## Distance to the site's neighbours, substitution energy and change in volume per atom in a set of titanium-doped crystals that contain molybdenum

We calculated the distance to the site's neighbours, substitution energy and change in volume per atom of 10 titanium-doped crystals that contain molybdenum with PET-MAD-S 1.6 in UPET, and the table collects the results.

| crystal | crystal structure | defect | mean distance to neighbours (Å) | substitution energy (eV) | change in volume (%) |
|---|---|---|---|---|---|
| ZrMo2 | I4_1/amd | Ti-doped, −0.8% biaxial strain in the (001) plane, cell of 24 atoms | 3.133 | 0.237 | −0.6 |
| WMo2 | I4/mmm | Ti-doped, cell of 27 atoms | 2.757 | −0.694 | −0.2 |
| Mo | bcc | Ti-doped, cell of 32 atoms | 2.754 | −0.888 | −0.2 |
| W4Mo | R-3m | Ti-doped, cell of 35 atoms | 2.754 | −0.669 | 0.1 |
| W2MoSi4Ge2 | Fmm2 | Ti-doped, cell of 27 atoms | 2.637 | −0.489 | 0.2 |
| TaCo6Mo | P4/mmm | Ti-doped, cell of 32 atoms | 2.526 | −0.294 | −0.6 |
| WMo3C4 | Imm2 | Ti-doped, cell of 32 atoms | 2.230 | −0.836 | 0.1 |
| WMo3N4 | P-3m1 | Ti-doped, cell of 32 atoms | 2.205 | −3.388 | −0.2 |
| TaMo3N4 | P-6m2 | Ti-doped, cell of 32 atoms | 2.173 | −1.473 | −0.6 |
| VMo3N4 | P-3m1 | Ti-doped, cell of 32 atoms | 2.141 | −1.170 | 0.6 |

Of all entries, Ti-doped ZrMo2 has the highest substitution energy (0.237 eV) and Ti-doped WMo3N4 has the lowest (−3.388 eV). A higher substitution energy tends to go with a larger distance to the site's neighbours in this table. For Ti-doped TaCo6Mo and Ti-doped WMo2, the substitution energy is −0.294 eV and −0.694 eV, and the distance to the site's neighbours is 2.526 Å and 2.757 Å. Here the crystal with the higher substitution energy has the smaller distance to the site's neighbours, against the tendency. Ti-doped VMo3N4 and Ti-doped WMo3N4 also do not follow the rule. Judged by substitution energy, Ti-doped VMo3N4 ranks above Ti-doped WMo3N4 (−1.170 eV against −3.388 eV), whereas its distance to the site's neighbours is smaller than that of Ti-doped WMo3N4, at 2.141 Å compared with 2.205 Å.

Each defect energy is for a neutral defect, with the pure elements as the source and sink of atoms.